Below are the volume per atom, density and formation energy of 8 crystals of space group Cmmm. The values are results of PBE calculations carried out with SIESTA. The column of mean atomic mass is derived from the formula of each crystal rather than calculated.

\begin{tabular}{lrrrr}
\hline
crystal & volume per atom (Å³) & density (g/cm³) & mean atomic mass (u) & formation energy (eV/atom) \\
\hline
W3N8 & 12.4 & 8.10 & 60 & 0.395 \\
HfSnO4 & 12.9 & 7.73 & 60 & -2.512 \\
In4As3N & 21.6 & 6.72 & 87 & 0.154 \\
TiAl8Ir3 & 18.1 & 6.41 & 70 & -0.443 \\
Ga4As3N & 17.8 & 6.05 & 65 & 0.148 \\
In4Te3S & 32.6 & 5.57 & 109 & -0.354 \\
Al4As3N & 16.5 & 4.36 & 43 & -0.178 \\
Li5Mg3 & 20.2 & 1.11 & 13 & -0.050 \\
\hline
\end{tabular}

Of all crystals in the table, W3N8 has the highest formation energy, at 0.395 eV/atom. HfSnO4 has the lowest, at -2.512 eV/atom. Comparing the formation energy with the density for these crystals gives no clear relation.